Densities for a set of crystals that contain antimony

For 6 crystals that contain antimony, the densities were calculated with HSE06, using VASP. The values are collected below. Mean atomic masses are given for comparison. They follow from the formula and are not an output of the calculations.

```
crystal     structure  mean atomic mass (u)  density (g/cm³)
InSb        rock salt                 118.3             6.98
SbAs              R3m                  98.3             6.33
In2BiSb         P-4m2                 140.1             6.31
GaSb      zinc blende                  95.7             5.55
Ga3SbAs2         Imm2                  80.1             5.39
Mg3BiSb            Cm                  80.7             5.03
```

- Of the crystals in the table, InSb has the highest density, 6.98 g/cm³, and Mg3BiSb the lowest, 5.03 g/cm³.
- On the whole, the mean atomic mass rises with the density: where the density is higher, the mean atomic mass tends to be higher too.
- Compare InSb and In2BiSb: the density is 6.98 g/cm³ for InSb and 6.31 g/cm³ for In2BiSb, while the mean atomic mass is 118.3 u and 140.1 u. So here the higher density goes with the lower mean atomic mass.
- Volume per atom: 36.88 Å³ for In2BiSb, 28.16 Å³ for InSb. This explains why In2BiSb is the less dense of the two although its atoms are heavier. Density is mass over volume, and here the volume wins.
- The density is almost equal for SbAs (6.33 g/cm³) and In2BiSb (6.31 g/cm³), but the mean atomic mass is 98.3 u for the first and 140.1 u for the second.